The minimum direct gaps below were calculated for 10 crystals of three elements with LDA (VWN), using FLEUR MaX-R8.1. The structures were relaxed beforehand with PBEsol, a different method. The mean atomic mass is not a calculated result but follows from the formula.

| crystal | structure | mean atomic mass (u) | minimum direct gap (eV) |
|---|---|---|---|
| AlBiO3 | R3c | 56.8 | 2.986 |
| GaInN2 | R-3m | 53.1 | 0.491 |
| CaTiO3 | R3m | 27.2 | 2.962 |
| HfPbO3 | cubic perovskite | 86.7 | 2.371 |
| CsMnSb | P4/nmm | 103.2 | 0.495 |
| Cu2ICl | P3m1 | 72.4 | 0.388 |
| NaCaSb | P4/nmm | 61.6 | 1.267 |
| Cs3I2Br | P4/mmm | 122.1 | 3.672 |
| GaBP2 | P3m1 | 35.6 | 1.001 |
| Al3AsP2 | I-4m2 | 36.3 | 1.753 |

Cs3I2Br tops the table in minimum direct gap with 3.672 eV, while Cu2ICl is at the bottom with 0.388 eV. The minimum direct gap says little about the mean atomic mass in this set of crystals.

Compare GaInN2 and CsMnSb: nearly equal minimum direct gap (0.491 eV, 0.495 eV), clearly different mean atomic mass (53.1 u, 103.2 u). Of the crystals, 3 contain oxygen. Their mean minimum direct gap is 2.773 eV, against 1.295 eV for the others.